For 10 films that contain tellurium, the surface energy, net spin moment per atom and work function given below were calculated with PBEsol using GPAW 26.7.0.

```
crystal,crystal structure,film,surface energy (J/m²),net moment per atom (μB),work function (eV)
FeTe2(010),Pnnm,9.2 Å,1.08,0.3,4.76
MnTe2(001),Pa-3,12.6 Å,0.62,0.7,4.50
CrPtTe2(11-20),P-3m1,8.4 Å,0.53,0.8,4.64
FeTe(11-20),NiAs type,8.0 Å,0.96,0.8,4.59
V2Te2S(11-20),P-6m2,3.8 Å,0.77,0.8,5.08
CrFeTe2(10-10),P-3m1,13.9 Å,0.80,1.0,4.59
CrGeTe2(001),Pnnm,4.0 Å,0.34,1.0,4.29
Mn3FeTe4(10-10),P-3m1,10.6 Å,0.68,1.6,4.59
CrTe(11-20),NiAs type,10.1 Å,0.68,1.7,4.21
MnTe(110),rock salt,9.9 Å,0.64,2.2,4.03
```

The largest net spin moment per atom belongs to MnTe(110), at 2.2 μB. The smallest belongs to FeTe2(010), at 0.3 μB. Crystals with a larger work function mostly have a smaller net spin moment per atom. The tendency does not hold for CrPtTe2(11-20) and MnTe2(001). Although CrPtTe2(11-20) has the larger work function, 4.64 eV compared with 4.50 eV, its net spin moment per atom of 0.8 μB is larger than the 0.7 μB of MnTe2(001).